For 8 crystals of space group R-3m, the elastic constant C33, elastic constant C44, transverse speed of sound and static permittivity given below were calculated with PBEsol using the unnamed code.

```
crystal     C33 (GPa)  C44 (GPa)  transverse speed of sound (km/s)  static relative permittivity
Zn2GaIn3O8        261      59.53                               3.1                         12.07
CuScO2            393      19.66                               3.2                         13.62
Mg2GaIn3O8        253      57.79                               3.3                         10.21
Mg3ZnSi2O8        344     104.54                               5.2                          9.15
LiAlO2            257      65.34                               5.6                         11.62
HfSi5N8           527     178.89                               5.8                         21.91
ZrSi5N8           498     171.14                               6.4                         26.96
Al4GaN5           642     176.98                               6.5                         22.34
```

In most pairs of crystals, the one whose elastic constant C44 is higher also has the higher transverse speed of sound. Take Zn2GaIn3O8 and CuScO2. The elastic constant C44 of Zn2GaIn3O8 is higher, 59.53 GPa against 19.66 GPa, but its transverse speed of sound, 3.1 km/s, is lower than that of CuScO2, 3.2 km/s. The 5 crystals that contain oxygen have a mean transverse speed of sound of 4.1 km/s. For the others, the mean is 6.2 km/s.